**Change in volume per atom and distance to the site's neighbours of point defects in crystals that contain zirconium**

Calculated values of the change in volume per atom and distance to the site's neighbours for 13 point defects in crystals that contain zirconium are collected in the table. The calculations used PBE in VASP.

```
crystal	crystal structure	defect	change in volume (%)	mean distance to neighbours (Å)
Zr3Si3N8	R3	B-doped, cell of 28 atoms	-1.2	1.7278
Zr2HCl	P-4m2	Ti-doped, cell of 32 atoms	-1.0	1.8794
ZrNbF6	Fm-3m	Sc-doped, cell of 32 atoms	-1.3	2.0795
ZrNbO4	P-4m2	N-doped, cell of 24 atoms	0.7	2.0883
ZrO2	P4_2/nmc	12.5% N	1.7	2.1609
Zr2HfTi2N5	C2/m	16.7% Ta	-0.9	2.2071
ZrHfC2	R-3m	Mo-doped, cell of 28 atoms	-1.5	2.2631
ZrN	rock salt	6.25% C	0.5	2.2870
ZrHfN2	P-6m2	11.1% Na	0.3	2.3770
SrZrNb2O8	C2	12.5% As	16.1	2.4080
ZrNbN2	P-3m1	Se-doped, cell of 32 atoms	4.4	2.4540
ZrWS2	Pmm2	25% Se	3.6	2.6056
ZrHf4NbN6	P3m1	25% Pb	13.5	3.1084
```

ZrHf4NbN6 with 25% Pb has the largest distance to the site's neighbours in the table, 3.1084 Å, and B-doped Zr3Si3N8 the smallest, 1.7278 Å. On the whole, the distance to the site's neighbours is larger where the change in volume per atom is larger. The tendency does not hold for Ti-doped Zr2HCl and Mo-doped ZrHfC2: Ti-doped Zr2HCl has the larger change in volume per atom, -1.0 % against -1.5 %, but a smaller distance to the site's neighbours, 1.8794 Å against 2.2631 Å. A second exception involves ZrO2 with 12.5% N and ZrHfN2 with 11.1% Na. ZrO2 with 12.5% N has the larger change in volume per atom (1.7 % against 0.3 %), yet its distance to the site's neighbours of 2.1609 Å is smaller than the 2.3770 Å found for ZrHfN2 with 11.1% Na. For the 4 crystals that contain hafnium, the distance to the site's neighbours averages 2.4889 Å. The other crystals average 2.1878 Å.